## Calculated work function and density of states near the Fermi level across films that contain zirconium

Calculations with r2SCAN in VASP 6.6.1 supplied the work function and density of states near the Fermi level shown here for 10 films that contain zirconium. Before the calculations, each structure was relaxed with PBEsol.

```
crystal         crystal structure                     film  work function (eV)  DOS within 0.2 eV of the Fermi level (states/eV per atom)
ZrHfSe4(11-20)               R-3m                    9.9 Å                 4.9                                                        0.1
ZrCuSi2(100)               P4/nmm                    3.7 Å                 4.6                                                        0.6
ZrCo2Si2(100)              I4/mmm                    7.4 Å                 4.5                                                        0.9
ZrAu2(110)                      –  10 Å, Au at the surface                 4.4                                                        0.4
Zr4CuAg(100)                 C2/m                    5.7 Å                 3.8                                                        1.9
Zr2Pd(100)                 I4/mmm                    6.6 Å                 3.3                                                        0.8
ZrHfTi4N6(100)               C2/m                    4.6 Å                 3.3                                                        0.5
ZrTi4N5(001)                 Immm                   15.1 Å                 2.9                                                        0.4
ZrSi(100)                    Pnma                   10.4 Å                 2.5                                                        0.5
Zr2HfN3(110)               I4/mmm                    6.8 Å                 2.0                                                        0.3
```

Among all entries, ZrHfSe4(11-20) shows the largest work function (4.9 eV) and Zr2HfN3(110) the smallest (2.0 eV). Comparing density of states near the Fermi level with work function across the entries reveals no clear pattern.